Table of electron affinity, band gap and ionisation energy for films that contain nitrogen

The table lists the electron affinity, band gap and ionisation energy of 12 films that contain nitrogen, calculated with r2SCAN+rVV10 in VASP 6.6.1. The crystal structures had been relaxed beforehand with PBE.

| crystal | crystal structure | film | electron affinity (eV) | band gap (eV) | ionisation energy (eV) |
|---|---|---|---|---|---|
| MgZrN2(11-20) | R-3m | 6.4 Å | 2.17 | 2.00 | 4.167 |
| YScN2(110) | P4/mmm | 7.1 Å | 2.82 | 0.54 | 3.358 |
| Y2Sc2InN5(110) | I4/mmm | 9.5 Å | 2.91 | 0.72 | 3.631 |
| LuN(001) | rock salt | 11.9 Å | 2.96 | 0.61 | 3.561 |
| GaAlN2(11-20) | – | 8 Å, Ga at the surface | 3.52 | 2.43 | 5.957 |
| Si3N4(0001) | P6_3/m | 7.3 Å | 3.75 | 2.27 | 6.022 |
| AlGa2N3(11-20) | P3m1 | 9.5 Å | 3.85 | 2.10 | 5.948 |
| GaN(10-10) | wurtzite | 5.6 Å | 3.88 | 2.08 | 5.965 |
| AlGaAsN(11-20) | R3m | 7.1 Å | 4.03 | 1.06 | 5.091 |
| AlNO4(100) | I-4 | 4.6 Å | 4.61 | 3.38 | 7.997 |
| B2AsN(010) | C2/m | 6.5 Å | 4.87 | 0.34 | 5.209 |
| Sc4Al3Ga2N9(10-10) | – | 8 Å, Ga at the surface | 5.21 | 0.24 | 5.456 |

- As a tendency, the band gap is larger in those crystals whose ionisation energy is higher.
- The tendency does not hold for Sc4Al3Ga2N9(10-10) and Y2Sc2InN5(110). Although Sc4Al3Ga2N9(10-10) has a higher ionisation energy (5.456 eV, compared with 3.631 eV), its band gap is smaller: 0.24 eV against 0.72 eV.
- Taking the 3 crystals that contain scandium as a group, their mean band gap is 0.50 eV, against 1.81 eV for all others.
- With 3.38 eV, AlNO4(100) has the largest band gap of all, while the band gap of Sc4Al3Ga2N9(10-10), 0.24 eV, is the smallest in the table.